This table collects calculated values of electron affinity and mean nearest-neighbour distance for 6 films that contain tantalum. The calculations used PBE as implemented in GPAW.

| crystal | crystal structure | film | electron affinity (eV) | mean nearest-neighbour distance (Å) |
|---|---|---|---|---|
| LaTiTaO6(11-20) | P312 | 7.9 Å | 3.82 | 1.9552 |
| TaNO(001) | P2_1/c | 7.7 Å | 4.92 | 1.9574 |
| Na2TaNbO6(11-20) | R-3 | 8.3 Å | 3.93 | 1.9959 |
| Ba2LaTaO6(010) | C2/m | 9.2 Å | 2.97 | 2.1695 |
| Ba2YTaO6(110) | Fm-3m | 12.0 Å | 2.84 | 2.1720 |
| TaAs(100) | I4_1md | 3.5 Å | 4.78 | 2.5416 |

The mean nearest-neighbour distance is largest for TaAs(100) (2.5416 Å). It is smallest for LaTiTaO6(11-20) (1.9552 Å). Sorting the crystals by mean nearest-neighbour distance leaves their electron affinities without a recognizable pattern. Similar mean nearest-neighbour distances need not mean similar electron affinities. For LaTiTaO6(11-20) and TaNO(001) the mean nearest-neighbour distance is 1.9552 Å and 1.9574 Å, while the electron affinity is 3.82 eV and 4.92 eV.